**Density of states near the Fermi level and work function of films that contain tungsten**

For 12 films that contain tungsten I computed density of states near the Fermi level and work function at the PBEsol level in Quantum ESPRESSO 7.5. The table gives the values.

```json
[
  {"crystal": "TaW(010)", "crystal structure": "Cmme", "film": "9.2 Å", "DOS within 0.2 eV of the Fermi level (states/eV per atom)": 0.774, "work function (eV)": 4.92},
  {"crystal": "WMo2(110)", "crystal structure": "I4/mmm", "film": "8.9 Å", "DOS within 0.2 eV of the Fermi level (states/eV per atom)": 0.831, "work function (eV)": 4.79},
  {"crystal": "RuWMo(001)", "crystal structure": "–", "film": "13 Å, Ru at the surface", "DOS within 0.2 eV of the Fermi level (states/eV per atom)": 1.155, "work function (eV)": 4.74},
  {"crystal": "TiWAsP(010)", "crystal structure": "Imm2", "film": "9.9 Å", "DOS within 0.2 eV of the Fermi level (states/eV per atom)": 0.507, "work function (eV)": 4.58},
  {"crystal": "W3SbP2(11-20)", "crystal structure": "–", "film": "10 Å, Sb at the surface", "DOS within 0.2 eV of the Fermi level (states/eV per atom)": 0.639, "work function (eV)": 4.57},
  {"crystal": "WMoSi4(100)", "crystal structure": "C2/m", "film": "7.8 Å", "DOS within 0.2 eV of the Fermi level (states/eV per atom)": 0.556, "work function (eV)": 4.51},
  {"crystal": "W2Mo7(111)", "crystal structure": "–", "film": "8 Å, W at the surface", "DOS within 0.2 eV of the Fermi level (states/eV per atom)": 0.661, "work function (eV)": 4.28},
  {"crystal": "Hf3W3Se2O10(010)", "crystal structure": "–", "film": "10 Å, Se at the surface", "DOS within 0.2 eV of the Fermi level (states/eV per atom)": 0.636, "work function (eV)": 4.05},
  {"crystal": "Ti3WC4(11-20)", "crystal structure": "R-3m", "film": "6.1 Å", "DOS within 0.2 eV of the Fermi level (states/eV per atom)": 0.406, "work function (eV)": 3.97},
  {"crystal": "TiWSi2(100)", "crystal structure": "Imm2", "film": "6.2 Å", "DOS within 0.2 eV of the Fermi level (states/eV per atom)": 0.623, "work function (eV)": 3.92},
  {"crystal": "Ta2W3Si10(110)", "crystal structure": "–", "film": "11 Å, Ta at the surface", "DOS within 0.2 eV of the Fermi level (states/eV per atom)": 0.527, "work function (eV)": 3.87},
  {"crystal": "Hf2W2N5(010)", "crystal structure": "C2/m", "film": "6.4 Å", "DOS within 0.2 eV of the Fermi level (states/eV per atom)": 0.344, "work function (eV)": 2.95}
]
```

The work function and the density of states near the Fermi level tend to rise together: a larger work function usually comes with a higher density of states near the Fermi level. This does not hold for TiWAsP(010) and Hf3W3Se2O10(010). Although TiWAsP(010) has the larger work function (4.58 eV against 4.05 eV), its density of states near the Fermi level of 0.507 states/eV per atom is lower than that of Hf3W3Se2O10(010), 0.636 states/eV per atom.

I also find the tendency broken by TaW(010) and RuWMo(001). The work function of TaW(010) is larger, 4.92 eV compared with 4.74 eV, but its density of states near the Fermi level of 0.774 states/eV per atom is lower than the 1.155 states/eV per atom of RuWMo(001). Of all the crystals, RuWMo(001) has the highest density of states near the Fermi level, at 1.155 states/eV per atom, and Hf2W2N5(010) has the lowest, at 0.344 states/eV per atom. For the 4 crystals that contain molybdenum, the density of states near the Fermi level averages 0.801 states/eV per atom. For all other crystals in the table it averages 0.557 states/eV per atom.